Worked example: band gap and volume per atom of crystals that contain oxygen

We start from a table of 8 crystals that contain oxygen. The columns give the band gap and volume per atom, which were obtained from rMS-RPBEl calculations run in VASP 6.6.1. Unlike the other columns, the mean atomic mass was not calculated with the method above but worked out from the formula.

| crystal | band gap (eV) | volume per atom (Å³) | mean atomic mass (u) |
|---|---|---|---|
| SiO2 (P4_12_12) | 6.23 | 15.82 | 20 |
| SrVO3 (cubic perovskite) | 0.00 | 11.72 | 37 |
| ZrO2 (P2_1/c) | 3.98 | 12.05 | 41 |
| ZrO2 (P4_2/nmc) | 4.37 | 11.60 | 41 |
| Ca6SiSnO2 (P4/mmm) | 0.19 | 22.63 | 42 |
| BaWO4 (I4_1/a) | 4.93 | 17.83 | 64 |
| BaBiO3 (R-3) | 0.00 | 17.12 | 79 |
| Ba3ZnO (Pm-3m) | 0.00 | 33.47 | 99 |

The volume per atom ranges from 11.60 Å³ for ZrO2 (P4_2/nmc) up to 33.47 Å³ for Ba3ZnO. There is a clear tendency here: where the volume per atom is larger, the mean atomic mass is usually higher too. A departure from this is found for SiO2 and ZrO2 (P4_2/nmc). Although the volume per atom of SiO2 is larger (15.82 Å³ versus 11.60 Å³), its mean atomic mass is lower (20 u versus 41 u). The same kind of exception turns up again for Ca6SiSnO2 and BaBiO3. Here Ca6SiSnO2 has the larger volume per atom, 22.63 Å³ against 17.12 Å³ for BaBiO3, yet its mean atomic mass of 42 u is lower than the 79 u found for BaBiO3.